I computed the maximum atomic spin moment and maximum gap near the Fermi level of 8 point defects in crystals that contain magnesium at the PBE level with SIESTA, and the table below summarizes the values. The crystal structures had been relaxed with PBEsol before these calculations.

| crystal | crystal structure | defect | max. spin moment of an atom (μB) | max. gap near the Fermi level (eV) |
|---|---|---|---|---|
| MgSe | zinc blende | Fe-doped, cell of 54 atoms | 3.48 | 1.4 |
| MgMn3Te4 | P-4m2 | Mn vacancy (site 1 of 2), cell of 31 atoms | 4.31 | 1.0 |
| MgCd3S4 | R3m | Cu-doped, cell of 32 atoms | 0.32 | 1.4 |
| MgS | P6_3mc | P-doped, cell of 48 atoms | 0.59 | 2.6 |
| MgFeF4 | Cmmm | Mg vacancy, cell of 23 atoms | 3.99 | 1.0 |
| MgZnAl4O8 | F-43m | 12.5% N | 0.58 | 3.4 |
| MgCdTe2 | P-4m2 | Bi-doped, cell of 32 atoms | 0.40 | 1.4 |
| Mg3GaInO6 | R3m | P-doped, cell of 33 atoms | 0.63 | 1.3 |

Crystals with a larger maximum gap near the Fermi level tend to have a smaller maximum atomic spin moment, although the trend is not without exceptions. The tendency does not hold for P-doped MgS and Cu-doped MgCd3S4. The maximum gap near the Fermi level of P-doped MgS is larger (2.6 eV, against 1.4 eV for Cu-doped MgCd3S4). Its maximum atomic spin moment is larger (0.59 μB, against 0.32 μB). Of the crystals in the table, the Mn vacancy in MgMn3Te4 has the largest maximum atomic spin moment (4.31 μB) and Cu-doped MgCd3S4 the smallest (0.32 μB).